How crystals of the Cu3Au type that contain silver compare in shear modulus and lattice parameter a

For 11 crystals of the Cu3Au type that contain silver, we calculated the shear modulus and lattice parameter a with MACE-MPA-0, using MACE 0.3.16, and gathered the results in the table.

| crystal | shear modulus (GPa) | a (Å) |
|---|---|---|
| Co3Ag | 73 | 3.697 |
| AgMo3 | 51 | 3.995 |
| Cu3Ag | 42 | 3.787 |
| Ag3Pd | 36 | 4.101 |
| CoAg3 | 36 | 4.040 |
| Ag3Au | 27 | 4.157 |
| AlAg3 | 26 | 4.097 |
| VAg3 | 22 | 4.135 |
| TiAg3 | 20 | 4.153 |
| Ti3Ag | 17 | 4.091 |
| AgPb3 | 8 | 4.839 |

No crystal in the table exceeds the shear modulus of Co3Ag, at 73 GPa, and none falls below that of AgPb3, at 8 GPa. The shear modulus generally moves against the lattice parameter a. Crystals with a larger lattice parameter a mostly show a lower shear modulus, even if not all of them do. Ag3Au and Ti3Ag go against this trend. Ag3Au has the larger lattice parameter a (4.157 Å against 4.091 Å), yet its shear modulus is higher, at 27 GPa against 17 GPa.